Mean nearest-neighbour distance and ionisation energy in a set of single layers

For 9 single layers, the table lists the mean nearest-neighbour distance and ionisation energy as computed with revPBE. I ran all calculations in GPAW.

| crystal | mean nearest-neighbour distance (Å) | ionisation energy (eV) |
|---|---|---|
| ZrSnS4 | 2.581 | 6.567 |
| WO2 | 2.059 | 6.247 |
| WMoS4 | 2.422 | 5.741 |
| PtSe2 | 2.541 | 5.650 |
| WSeS | 2.474 | 5.271 |
| PtTe2 | 2.714 | 4.717 |
| WMoTe4 | 2.742 | 4.703 |
| SnSe | 2.736 | 4.398 |
| SnTe | 2.939 | 4.155 |

In general, the mean nearest-neighbour distance is smaller where the ionisation energy is higher, although the trend is not strict. An exception: ZrSnS4 has a higher ionisation energy than WMoS4 (6.567 eV against 5.741 eV), yet its mean nearest-neighbour distance of 2.581 Å is larger than the 2.422 Å of WMoS4. I find the largest mean nearest-neighbour distance for SnTe and the smallest for WO2, at 2.939 Å and 2.059 Å respectively.